The table below lists the c-axis Drude plasma energy and density of 8 crystals of space group I4/mmm that contain germanium, calculated with PBEsol in VASP.

| crystal | c-axis Drude plasma energy (eV) | density (g/cm³) |
|---|---|---|
| Cu3Ge | 6.27 | 8.92 |
| YNi2Ge2 | 5.69 | 7.47 |
| SrPd2Ge2 | 5.62 | 7.60 |
| LaNi2Ge2 | 5.25 | 7.90 |
| LaCo2Ge2 | 5.03 | 8.07 |
| BaRh2Ge2 | 4.16 | 7.94 |
| TiGe2 | 3.32 | 6.39 |
| MoGe2 | 3.08 | 8.99 |

The c-axis Drude plasma energy ranges from 3.08 eV for MoGe2 to 6.27 eV for Cu3Ge. The c-axis Drude plasma energy does not follow the density in any recognisable pattern here. For Cu3Ge the density is 8.92 g/cm³, and for MoGe2 it is 8.99 g/cm³, so the two are close. Their c-axis Drude plasma energies, however, are 6.27 eV and 3.08 eV.